### A table of crystals that contain lithium with their elastic constant C12, elastic constant C11 and Poisson's ratio

We calculated the elastic constant C12, elastic constant C11 and Poisson's ratio for 11 crystals that contain lithium with PET-OMAD-S in UPET. The results are given in the table.

| crystal | C12 (GPa) | C11 (GPa) | Poisson's ratio |
|---|---|---|---|
| LiGaC (half-Heusler) | 27.62 | 325.86 | 0.1446 |
| LiTa2Mo (Heusler) | 142.43 | 220.08 | 0.3510 |
| Li2NbVO6 (R3) | 56.66 | 193.79 | 0.2929 |
| LiPd3 (Cu3Au type) | 127.55 | 180.87 | 0.3365 |
| LiPd2Si (Heusler) | 147.08 | 164.37 | 0.3952 |
| LiHfGa (P-6m2) | 23.01 | 155.54 | 0.2479 |
| LiF (wurtzite) | 44.37 | 86.01 | 0.3295 |
| Li3Sb (P6_3/mmc) | 15.41 | 73.64 | 0.1822 |
| NaLiSiH6 (F-43m) | 14.36 | 65.64 | 0.2037 |
| KLi2Sb (Heusler) | 11.08 | 55.13 | 0.2577 |
| Li2TlCd (F-43m) | 35.07 | 43.48 | 0.3116 |

On the whole, the Poisson's ratio was higher where the elastic constant C12 was higher. For LiGaC compared with KLi2Sb, the tendency was reversed. The elastic constant C12 was 27.62 GPa against 11.08 GPa, while the Poisson's ratio was 0.1446 against 0.2577, so LiGaC had the higher elastic constant C12 and still the lower Poisson's ratio. The elastic constant C12 was highest for LiPd2Si and lowest for KLi2Sb, with values of 147.08 GPa and 11.08 GPa.